## Crystals of space group P6_3mc: band gap and mean nearest-neighbour distance

The table lists the band gap and mean nearest-neighbour distance of 7 crystals of space group P6_3mc, calculated with PBE+D3(BJ) in VASP. The mean atomic mass is included for reference. It is derived from the formula rather than from the calculations.

| crystal | mean atomic mass (u) | band gap (eV) | mean nearest-neighbour distance (Å) |
|---|---|---|---|
| AlGaBP3 | 33.4 | 0.0 | 2.2008 |
| SiPbC2 | 64.8 | 0.3 | 1.9756 |
| HfO2 | 70.2 | 4.5 | 2.0978 |
| HfS2 | 80.9 | 1.0 | 2.5360 |
| HfSe2 | 112.1 | 0.4 | 2.6664 |
| GePb2C | 124.8 | 0.0 | 2.4562 |
| HfTe2 | 144.6 | 0.0 | 2.8706 |

Within this set, the mean atomic mass gives no useful indication of the band gap. The mean band gap is 1.5 eV for the 4 crystals that contain hafnium and 0.1 eV for all other crystals in the table.